# Electron affinity, band gap and ionisation energy of films that contain silicon

What follows is a table of 16 films that contain silicon. The electron affinity, band gap and ionisation energy given for each were calculated in GPAW 26.7.0 with HSE06@PBE. The crystal structures had been relaxed beforehand with another method, PBE.

| crystal | crystal structure | film | electron affinity (eV) | band gap (eV) | ionisation energy (eV) |
|---|---|---|---|---|---|
| Ga2SiGeO7(010) | Cm | 8.1 Å | 5.2 | 3.54 | 8.71 |
| Si2SnC3(100) | Imm2 | 9.7 Å | 4.6 | 1.05 | 5.65 |
| Ge2SiN4(010) | P2_1/m | 6.1 Å | 4.5 | 2.50 | 7.01 |
| SiSnC2(11-20) | R3m | 10.0 Å | 4.4 | 1.08 | 5.49 |
| Zr2SiSnO8(100) | I-4m2 | 10.2 Å | 3.8 | 4.30 | 8.12 |
| Si2SO3(001) | – | 7 Å, S at the surface | 3.8 | 4.14 | 7.90 |
| Si2SeO3(0001) | – | 7 Å, Se at the surface | 3.7 | 3.45 | 7.14 |
| SiO2(110) | rutile | 6.0 Å | 3.5 | 6.04 | 9.50 |
| Si3Sn(11-20) | R3m | 6.1 Å, H-capped | 3.1 | 2.07 | 5.19 |
| Si3Ge2(100) | C2/m | 5.7 Å, H-capped | 3.0 | 2.30 | 5.32 |
| Mg2ZnSi3N6(010) | Cm | 13.8 Å | 3.0 | 2.51 | 5.50 |
| MgSiN2(11-20) | R3m | 6.2 Å | 2.9 | 2.94 | 5.89 |
| Si5Ge(100) | I-4m2 | 3.9 Å, H-capped | 2.6 | 2.87 | 5.51 |
| HfSiC2(11-20) | P3m1 | 8.3 Å | 2.6 | 1.41 | 4.02 |
| LiSiNO(100) | Pca2_1 | 5.2 Å | 2.0 | 4.75 | 6.76 |
| SiC(10-10) | wurtzite | 10.7 Å, H-capped | 1.8 | 3.74 | 5.53 |

The ionisation energy tends to follow the band gap. Crystals whose band gap is larger mostly show a higher ionisation energy, though not in every case. One departure from the rule is found in Si3Ge2(100), whose band gap of 2.30 eV is larger than the 1.05 eV of Si2SnC3(100), while its ionisation energy of 5.32 eV is lower than the 5.65 eV of Si2SnC3(100).

The comparison of LiSiNO(100) with Ga2SiGeO7(010) likewise runs against the trend. The band gap of LiSiNO(100) is larger (4.75 eV versus 3.54 eV), but its ionisation energy of 6.76 eV is lower than the 8.71 eV of Ga2SiGeO7(010). The largest band gap in the table belongs to SiO2(110) (6.04 eV), the smallest to Si2SnC3(100) (1.05 eV).